For 8 crystals of space group I4/mmm, the elastic constant C44, maximum zone-centre phonon frequency without LO shift and mean nearest-neighbour distance were calculated in CP2K at the PBE level and are listed in the table.

| crystal | C44 (GPa) | max. phonon at Γ, no LO shift (cm⁻¹) | mean nearest-neighbour distance (Å) |
|---|---|---|---|
| Al2Fe | 166.9 | 455.2 | 2.494 |
| WGe2 | 137.1 | 261.0 | 2.709 |
| Sc3In2N5 | 133.8 | 610.8 | 2.251 |
| TaW2 | 114.8 | 206.0 | 2.764 |
| CoNi2Ge6 | 35.6 | 225.7 | 2.482 |
| SrGa2Pd2 | 28.0 | 211.3 | 2.733 |
| Ge3Se2S | 19.1 | 168.3 | 2.756 |
| Li2PdH4 | 4.1 | 1882.7 | 1.819 |

The maximum zone-centre phonon frequency without LO shift mostly runs against the mean nearest-neighbour distance. A crystal whose mean nearest-neighbour distance is larger usually has a lower maximum zone-centre phonon frequency without LO shift. Compare Al2Fe and CoNi2Ge6: the mean nearest-neighbour distance of Al2Fe is larger (2.494 Å against 2.482 Å), while its maximum zone-centre phonon frequency without LO shift of 455.2 cm⁻¹ is higher than the 225.7 cm⁻¹ of CoNi2Ge6.